## Table of Fermi velocity and density of states near the Fermi level for crystals of space group Pmma

Calculations with PBEsol in FLEUR MaX-R8.1 supplied the Fermi velocity and density of states near the Fermi level shown below for 8 crystals of space group Pmma. Unlike the other columns, the mean atomic mass comes from the formula rather than from the calculations.

| crystal | mean atomic mass (u) | mean Fermi velocity (×10⁵ m/s) | DOS within 0.2 eV of the Fermi level (states/eV per atom) |
|---|---|---|---|
| TiCu | 55.7 | 2.685 | 1.143 |
| MgCd | 68.4 | 9.653 | 0.291 |
| CoPd | 82.7 | 2.748 | 1.077 |
| TiIr | 120.0 | 4.144 | 0.845 |
| TiPt | 121.5 | 3.419 | 0.983 |
| IrMo | 144.1 | 5.539 | 0.662 |
| PtMo | 145.5 | 3.779 | 0.709 |
| SnPb | 163.0 | 6.516 | 0.187 |

As a rule, though not without exceptions, the crystals whose Fermi velocity is higher have the lower density of states near the Fermi level. The tendency does not hold for MgCd and SnPb. With a Fermi velocity of 9.653 ×10⁵ m/s, MgCd exceeds SnPb (6.516 ×10⁵ m/s), while its density of states near the Fermi level of 0.291 states/eV per atom is higher than the 0.187 states/eV per atom of SnPb. Of the crystals listed, MgCd has the highest Fermi velocity, at 9.653 ×10⁵ m/s, and TiCu the lowest, at 2.685 ×10⁵ m/s.